The table below lists the maximum atomic spin moment and maximum gap near the Fermi level of 6 point defects in crystals that contain tellurium, calculated with r2SCAN in GPAW.

| crystal | crystal structure | defect | max. spin moment of an atom (μB) | max. gap near the Fermi level (eV) |
|---|---|---|---|---|
| Rb4TeS | R-3m | Rb vacancy (4-fold site), cell of 23 atoms | 0.11 | 2.2 |
| Mg4Te3Se | P-4m2 | P-doped, cell of 32 atoms | 0.26 | 2.0 |
| K2Te | antifluorite | Sb-doped, cell of 24 atoms | 0.27 | 1.7 |
| Zn6WTeN8 | Pm | 6.25% C | 0.19 | 0.9 |
| CdTe | zinc blende | 25% Nb | 1.78 | 0.6 |
| Rb2TeSe4 | C2/m | 25% Nb | 0.72 | 0.4 |

Among these crystals, the Rb vacancy in Rb4TeS shows the largest maximum gap near the Fermi level (2.2 eV), while Rb2TeSe4 with 25% Nb shows the smallest (0.4 eV). Across the table, the maximum atomic spin moment is usually smaller where the maximum gap near the Fermi level is larger. The tendency does not hold for P-doped Mg4Te3Se and Zn6WTeN8 with 6.25% C: P-doped Mg4Te3Se has the larger maximum gap near the Fermi level of the two, 2.0 eV against 0.9 eV, but its maximum atomic spin moment, 0.26 μB, is larger than that of Zn6WTeN8 with 6.25% C, 0.19 μB.